Minimum direct gaps for a set of crystals of two elements

Here we give the minimum direct gaps of 14 crystals of two elements. The values come from PBE calculations in FLEUR. We did not relax the structures again. They had been relaxed with PBEsol before. Note one point about the mean atomic mass. It is taken from the formula, not calculated.

```
crystal    structure  mean atomic mass (u)  minimum direct gap (eV)
Ru2Pb3         P-4c2                   165                    0.201
BaBr2           Pnma                    99                    4.236
RbBr     zinc blende                    83                    4.232
HfS2          rutile                    81                    0.374
AgCl       CsCl type                    72                    2.412
KBr        CsCl type                    60                    4.424
CeO2        fluorite                    57                    2.111
BaH2            Pnma                    46                    3.351
Y2O3            R-3c                    45                    4.705
FeSi           P2_13                    42                    0.175
K3P         P6_3/mmc                    37                    0.395
TiO2        fluorite                    27                    1.863
TiO2        P4_2/nmc                    27                    2.495
TiO2            C2/m                    27                    3.027
```

The minimum direct gap ranges from 0.175 eV for FeSi to 4.705 eV for Y2O3. In this table, the minimum direct gap and the mean atomic mass show no clear relation. Of the crystals here, 3 contain bromine. For them the mean minimum direct gap is 4.297 eV, against 1.919 eV for the others.